# Crystals of space group P4_2/mmc that contain oxygen: minimum optical phonon frequency and lattice parameter a

Calculations with PET-OMAD-S in UPET 0.3.1 supply the minimum optical phonon frequency and lattice parameter a of 6 crystals of space group P4_2/mmc that contain oxygen, which the following table sets side by side.

| crystal | min. optical phonon at Γ (cm⁻¹) | a (Å) |
|---|---|---|
| NaO | −757 | 4.0463 |
| LiO | −852 | 3.3670 |
| AgO | 114 | 3.2177 |
| PdO | 157 | 3.0312 |
| CuO | 162 | 2.8953 |
| NiO | 224 | 2.7728 |

Sort the crystals by minimum optical phonon frequency, and their lattice parameters a mostly run the other way. With a minimum optical phonon frequency of −757 cm⁻¹, NaO outranks LiO at −852 cm⁻¹. Its lattice parameter a, however, comes out larger: 4.0463 Å for NaO against 3.3670 Å for LiO. No crystal here has a lattice parameter a above that of NaO, 4.0463 Å, and none falls below that of NiO, 2.7728 Å.

Negative numbers in the phonon column do not describe real vibrations. They represent imaginary frequencies, which reveal that the structure is unstable in this form.